This table brings together 11 crystals of space group Cmmm that contain silicon and their volume per atom and band gap. The numbers come from revPBE calculations run in SIESTA. We did not calculate the mean atomic mass. It is simply worked out from the chemical formula.

| crystal | mean atomic mass (u) | volume per atom (Å³) | band gap (eV) |
|---|---|---|---|
| SiGeO4 | 27.5 | 9.12 | 2.1 |
| HfSiO4 | 45.1 | 10.54 | 1.8 |
| ZrSiGe2O8 | 32.7 | 10.44 | 1.5 |
| ZrSiO4 | 30.6 | 10.70 | 1.3 |
| SnSiO4 | 35.1 | 10.54 | 1.2 |
| TiSiO4 | 23.3 | 9.51 | 1.0 |
| Ti3NiSi8 | 35.6 | 15.94 | 0.0 |
| TiSi | 38.0 | 14.91 | 0.0 |
| ZrSi | 59.7 | 18.60 | 0.0 |
| ZrHfCo4Si4 | 61.8 | 13.70 | 0.0 |
| Co3NiSi8 | 38.3 | 13.15 | 0.0 |

On the whole, crystals with a larger band gap have a smaller volume per atom, though not every pair follows this. HfSiO4 goes against this: its band gap is larger than that of TiSiO4 (1.8 eV against 1.0 eV), yet its volume per atom is larger (10.54 Å³ against 9.51 Å³).

Volumes calculated with revPBE tend to be slightly larger than measured ones, which makes the densities slightly too low.